**Distance to the site's neighbours, change in volume per atom and substitution energy of point defects in crystals that contain gallium**

For each of 8 point defects in crystals that contain gallium, the table shows the distance to the site's neighbours, change in volume per atom and substitution energy. These are calculated values (PBEsol, VASP).

| crystal | crystal structure | defect | mean distance to neighbours (Å) | change in volume (%) | substitution energy (eV) |
|---|---|---|---|---|---|
| Ga2Au | antifluorite | Sn-doped, cell of 24 atoms | 2.72 | 1.8 | 0.200 |
| Ga5Pd | I4/mcm | Au-doped, cell of 24 atoms | 2.71 | 1.7 | 1.190 |
| GaCo3SnS2 | R-3m | Zn-doped, cell of 28 atoms | 2.68 | 0.0 | 0.530 |
| Ga2SbAs | R3m | S-doped, cell of 28 atoms | 2.52 | 0.5 | 0.212 |
| Ga2InAs3 | Imm2 | Si-doped, cell of 30 atoms | 2.43 | -0.4 | 1.259 |
| Ga3As2P | Cm | Ge-doped, cell of 24 atoms | 2.42 | 0.1 | 1.094 |
| AlGaO3 | R32 | P-doped, cell of 40 atoms | 2.23 | 4.6 | 8.426 |
| GaN | wurtzite | C-doped, cell of 36 atoms | 1.95 | 0.6 | 3.747 |

There is no obvious link between the substitution energy and the change in volume per atom here. The range of change in volume per atom runs from -0.4 % for Si-doped Ga2InAs3 up to 4.6 % for P-doped AlGaO3. Crystals that contain arsenic (3 of them) average 0.1 % in change in volume per atom, against 1.7 % for the remainder. We consider neutral defects only. Atoms removed or added are exchanged with the pure elements.